# Results for point defects in crystals that contain nitrogen: outward shift of the neighbours, maximum shift of a host atom and defect formation energy

This table holds calculated outward shift of the neighbours, maximum shift of a host atom and defect formation energy for 10 point defects in crystals that contain nitrogen. The method was PET-OMAD-S, run in UPET.

| crystal | crystal structure | defect | mean outward shift of neighbours (Å) | max. shift of a host atom (Å) | defect formation energy (eV) |
|---|---|---|---|---|---|
| Ga6AsP2N3 | Cm | Ga vacancy (site 1 of 6), cell of 23 atoms | -0.36 | 0.51 | 1.73 |
| ScAl2GaN4 | Cm | Ga-on-Sc antisite, cell of 32 atoms | -0.08 | 0.09 | 1.93 |
| Sc3AlN4 | Pmmm | Al-on-Sc antisite (site 2 of 2), +0.75% biaxial strain in the (100) plane, cell of 32 atoms | -0.06 | 0.08 | 2.30 |
| HfMoN2 | P-6m2 | Mo-on-Hf antisite, cell of 32 atoms | -0.05 | 0.20 | 3.01 |
| WMo7N8 | Cm | Mo vacancy (site 4 of 5), cell of 31 atoms | 0.00 | 0.13 | 1.44 |
| ZrHfN2 | I4_1/amd | Zr vacancy, cell of 31 atoms | 0.04 | 0.08 | 3.05 |
| HfTi2N3 | P-3m1 | Hf vacancy, cell of 47 atoms | 0.05 | 0.10 | 2.84 |
| YIn3N4 | Pm-3m | Y vacancy, cell of 31 atoms | 0.06 | 0.07 | 9.57 |
| Ta2Nb3N5 | P-6m2 | Nb vacancy (site 2 of 2), cell of 39 atoms | 0.08 | 0.13 | 2.90 |
| ScAlN2 | P3m1 | Sc-on-Al antisite, cell of 36 atoms | 0.13 | 0.17 | -1.04 |

For the Sc-on-Al antisite in ScAlN2, the outward shift of the neighbours is 0.13 Å. No other crystal here reaches that. At the other end stands the Ga vacancy in Ga6AsP2N3, with -0.36 Å. No clear trend links the defect formation energy to the outward shift of the neighbours in these crystals.

Defect energies refer to exchange of atoms with the pure elements. The defects are neutral.